This table gives calculated values of the change in volume per atom and distance to the site's neighbours for 12 point defects in crystals that contain oxygen, with every calculation done in VASP at the PBEsol level.

```
crystal   crystal structure                                                                defect  change in volume (%)  mean distance to neighbours (Å)
La2Pt2O7              Fd-3m                                            Bi-doped, cell of 44 atoms                -0.318                            2.478
TiVO4                  Cmmm                                                              6.25% Cl                 4.752                            2.337
AlInO3                  R32                                            Cd-doped, cell of 40 atoms                 0.362                            2.268
Y2ScInO6                 R3                                                              12.5% Zn                -1.360                            2.180
IrO2               P4_2/mnm                                            Sn-doped, cell of 24 atoms                 1.947                            2.042
ReO3                 P6_322  Ta-doped, +1.5% biaxial strain in the (0001) plane, cell of 24 atoms                 1.204                            1.970
Cd2SnO4                Pbam                                            Ge-doped, cell of 28 atoms                -2.285                            1.957
LiBiO3                  R3c                                             W-doped, cell of 40 atoms                -0.394                            1.944
TiWO5                Pmc2_1                                            Ta-doped, cell of 28 atoms                 2.013                            1.933
MgNi2O4              I4_1/a                                                              12.5% Mn                 0.550                            1.901
CoPtO2                 R-3m                                                               12.5% N                -0.434                            1.874
Cs2NiO2              I4/mmm                                            Pt-doped, cell of 25 atoms                 1.084                            1.841
```

In this table, the change in volume per atom and the distance to the site's neighbours do not seem to be related in any clear way.